**Results for crystals that contain niobium: mean nearest-neighbour distance, density and formation energy**

This table contains mean nearest-neighbour distance, density and formation energy of 11 crystals that contain niobium. The values come from PBE+D3(BJ) calculations run in VASP. The mean atomic mass is not a calculated result. It follows from the chemical formula.

| crystal | mean nearest-neighbour distance (Å) | density (g/cm³) | formation energy (eV/atom) | mean atomic mass (u) |
|---|---|---|---|---|
| NbAgSe2O7 (Cmcm) | 1.8364 | 5.054 | -1.32 | 43 |
| NbSbO4 (P-6m2) | 2.1302 | 5.931 | -1.42 | 46 |
| Ti2NbSnS8 (P-1) | 2.4483 | 3.971 | -1.05 | 47 |
| Nb2SeS3 (P-6m2) | 2.4975 | 5.183 | -1.08 | 60 |
| TaNbMo2S8 (Imm2) | 2.4301 | 5.553 | -1.07 | 60 |
| ZrHfNbS6 (P3m1) | 2.5197 | 5.002 | -1.46 | 62 |
| NbW3SeS7 (Pm) | 2.4223 | 7.317 | -0.95 | 79 |
| NbReSe2S2 (P-6m2) | 2.4894 | 7.243 | -0.61 | 84 |
| NbW3Se3S5 (Pm) | 2.4479 | 7.766 | -0.85 | 87 |
| TaNbSe3S (P3m1) | 2.5511 | 7.408 | -0.91 | 90 |
| Nb2W2TeSe7 (Cm) | 2.5632 | 8.141 | -0.64 | 103 |

Crystals with a higher mean atomic mass tend to have a larger mean nearest-neighbour distance as well. The tendency does not hold for NbW3SeS7 compared with Ti2NbSnS8. With mean atomic mass values of 79 u and 47 u, their mean nearest-neighbour distances are 2.4223 Å and 2.4483 Å, so the mean nearest-neighbour distance of NbW3SeS7 is smaller. The largest mean nearest-neighbour distance in the table belongs to Nb2W2TeSe7 (2.5632 Å), the smallest to NbAgSe2O7 (1.8364 Å).